Results for point defects in crystals that contain germanium: change in volume per atom, distance to the site's neighbours and maximum atomic spin moment

Calculated with r2SCAN+rVV10 in the unnamed code, the change in volume per atom, distance to the site's neighbours and maximum atomic spin moment of 17 point defects in crystals that contain germanium are collected in the table below.

```
crystal,crystal structure,defect,change in volume (%),mean distance to neighbours (Å),max. spin moment of an atom (μB)
GeO2,P4_12_12,"Ag-doped, cell of 24 atoms",6.451,1.95,0.20
GeSe2,I-42d,"Bi-doped, cell of 48 atoms",0.512,2.72,0.33
MgGeAs2,I-42d,"Co-doped, cell of 40 atoms",-0.811,2.31,2.03
FeGe2,I4/mcm,"Sb-doped, cell of 24 atoms",3.145,2.96,2.01
PdGeS3,C2/m,"Bi-doped, cell of 30 atoms",2.435,2.62,0.25
GeNi2O4,spinel,"Br-doped, cell of 28 atoms",5.566,2.37,1.67
MnAlGe,P4/nmm,"Sb-doped, cell of 24 atoms",3.333,2.75,2.94
ScGaSiGeO7,P1,"B-doped, cell of 44 atoms",-2.443,1.48,0.46
NiPdGe,P4/nmm,25% Fe,1.355,2.61,2.19
Sc2Ge2O7,C2/m,"P-doped, cell of 33 atoms",3.653,2.14,0.39
MnGe2Te4,R-3m,"Bi-doped, cell of 28 atoms",2.917,3.02,4.10
GeTe,R3m,12.5% Fe,-3.905,2.88,3.38
Li2GeO3,Cmc2_1,"Al-doped, cell of 36 atoms",-0.172,1.75,0.37
Mg2GeO4,spinel,"Ag-doped, cell of 56 atoms",1.482,2.22,0.45
CdGeP2,I-42d,"Ni-doped, cell of 32 atoms",-1.288,2.19,0.83
La2MgGeO6,R-3,"Sb-doped, cell of 70 atoms",2.137,2.07,0.22
GeBi2Te4,R-3m,"Mo-doped, cell of 28 atoms",-1.533,2.87,2.44
```

In most pairs, the crystal with the larger maximum atomic spin moment also has the larger distance to the site's neighbours. The tendency fails for B-doped ScGaSiGeO7 and Bi-doped PdGeS3. Although B-doped ScGaSiGeO7 has the larger maximum atomic spin moment, 0.46 μB against 0.25 μB, its distance to the site's neighbours of 1.48 Å is smaller than the 2.62 Å of Bi-doped PdGeS3. Of the crystals listed, 3 contain tellurium. Their mean maximum atomic spin moment is 3.31 μB, while that of the others is 1.02 μB. Of all entries, Bi-doped MnGe2Te4 reaches the largest maximum atomic spin moment (4.10 μB) and Ag-doped GeO2 the smallest (0.20 μB).